This table contains 12 crystals that contain silicon. Their minimum optical phonon frequency and formation energy were not taken from experiment but calculated with PBEsol in the unnamed code.

```
crystal	min. optical phonon at Γ (cm⁻¹)	formation energy (eV/atom)
InSiPb (P6_3/mmc)	14.9	0.34
Si4GeSn2C (Pm)	49.2	0.29
HfSi2Ge3 (I-4m2)	-32.0	0.29
AlGa3Si4Pb4H4 (P3m1)	-33.0	0.23
Si5Ge7Sn2 (Imm2)	43.0	0.05
ZrWSi2 (P-6m2)	149.2	-0.25
SiGe5N8 (Pm)	108.0	-0.32
BaSi (Cmcm)	74.1	-0.50
Hf4Si3Ge (P2/m)	37.9	-0.53
Ni3PdSi4 (Pm)	134.1	-0.58
ZrTiSi2 (P2_1/m)	160.5	-0.91
Si5GeN8 (I-4)	217.8	-0.96
```

The minimum optical phonon frequency and the formation energy largely run in opposite directions: the higher the formation energy, the lower the minimum optical phonon frequency in most cases. Against this tendency, the minimum optical phonon frequency of ZrWSi2 (149.2 cm⁻¹) is higher than that of Hf4Si3Ge (37.9 cm⁻¹), even though the formation energy of ZrWSi2 (-0.25 eV/atom) is higher than that of Hf4Si3Ge (-0.53 eV/atom). The highest formation energy in the table is found for InSiPb (0.34 eV/atom), the lowest for Si5GeN8 (-0.96 eV/atom). Imaginary frequencies are reported as negative numbers in this table. Where such a value appears, the structure is not stable in this form.